**Calculated lattice parameter a and density for crystals of space group Pm-3m that contain selenium**

Below are lattice parameter a and density of 8 crystals of space group Pm-3m that contain selenium. None of the values is measured. They were computed in MACE with MACE-MPA-0. Mean atomic mass comes from the chemical formula, not from the calculations.

```
crystal    a (Å)  density (g/cm³)  mean atomic mass (u)
Ca4SeO3   5.2328              3.3                  35.9
Al3InSe4  5.6050              4.8                  64.0
Zn4Se3S   5.3021              5.9                  66.3
Ca4Te3Se  6.3020              4.1                  77.8
Cd4SeS3   5.5682              6.0                  78.1
Sr4Te3Se  6.6253              4.6                 101.5
Ba4Te3Se  6.9891              4.9                 126.4
Pb4Te3Se  6.4960              7.8                 161.3
```

At the top of the lattice parameter a range is Ba4Te3Se, with 6.9891 Å. At the bottom is Ca4SeO3, with 5.2328 Å. Sorting by lattice parameter a roughly sorts by mean atomic mass too. The crystals with a larger lattice parameter a mostly show a higher mean atomic mass. Al3InSe4 goes against this trend. Its lattice parameter a is larger than that of Zn4Se3S, 5.6050 Å against 5.3021 Å. Yet its mean atomic mass is lower, 64.0 u against 66.3 u.